Volume per atom and minimum direct gap of crystals that contain carbon

Calculated values (PBEsol, GPAW) of the volume per atom and minimum direct gap for 7 crystals that contain carbon follow. No calculation lies behind the mean atomic mass. The formula fixes it.

| crystal | volume per atom (Å³) | mean atomic mass (u) | minimum direct gap (eV) |
|---|---|---|---|
| SiCO4 (Cc) | 10.4 | 17 | 6.776 |
| SiC5 (P3m1) | 7.2 | 15 | 3.017 |
| Si4PbC5 (I-4) | 11.6 | 38 | 2.317 |
| Si3SnC4 (P-43m) | 11.6 | 31 | 1.754 |
| B4C (R-3m) | 7.3 | 11 | 1.480 |
| SiC3 (Imm2) | 8.1 | 16 | 1.020 |
| BaP2C (R-3m) | 33.5 | 53 | 0.639 |

Of all entries, BaP2C has the largest volume per atom, at 33.5 Å³, and SiC5 the smallest, at 7.2 Å³. The tendency is clear but not strict: a larger volume per atom usually means a higher mean atomic mass. B4C goes against this: its volume per atom is larger than that of SiC5 (7.3 Å³ against 7.2 Å³), yet its mean atomic mass is lower (11 u against 15 u).